Using SIESTA, the band gap and ionisation energy of the 10 films that contain selenium collected in this table were computed with PBE+D3(BJ). All crystal structures were relaxed beforehand with PBE.

| crystal | crystal structure | film | band gap (eV) | ionisation energy (eV) |
|---|---|---|---|---|
| Zn2SeS(11-20) | P3m1 | 3.9 Å | 3.37 | 6.260 |
| Mg5Se2S3(11-20) | R3m | 4.1 Å | 3.09 | 6.109 |
| BeCdTeSe(11-20) | P3m1 | 8.3 Å | 2.01 | 5.675 |
| MgZnSe2(10-10) | P6_3mc | 10.8 Å | 1.91 | 5.806 |
| Cd5Se2S3(11-20) | R3m | 8.5 Å | 1.71 | 5.797 |
| ZnCd2Se3(100) | I-4m2 | 8.5 Å | 1.61 | 5.744 |
| CsBSe3(001) | P2_1/c | 6.1 Å | 1.57 | 4.347 |
| Sb4Te5Se(010) | Cm | 4.2 Å | 1.51 | 4.854 |
| MgHgTeSe(11-20) | R3m | 11.2 Å | 1.35 | 5.186 |
| InCuSe2(110) | I-42d | 6.2 Å | 0.88 | 5.115 |

Of all entries, InCuSe2(110) has the smallest band gap at 0.88 eV, whereas Zn2SeS(11-20) reaches 3.37 eV, the largest band gap listed. There is a general tendency for the band gap to be larger where the ionisation energy is higher. One deviation concerns Cd5Se2S3(11-20) and BeCdTeSe(11-20), where the ionisation energy is higher for Cd5Se2S3(11-20) (5.797 eV, compared with 5.675 eV for BeCdTeSe(11-20)) but the band gap of Cd5Se2S3(11-20) (1.71 eV) is smaller than that of BeCdTeSe(11-20) (2.01 eV). On average, crystals that contain sulfur (3 of them) show a band gap of 2.72 eV, and the others one of 1.55 eV.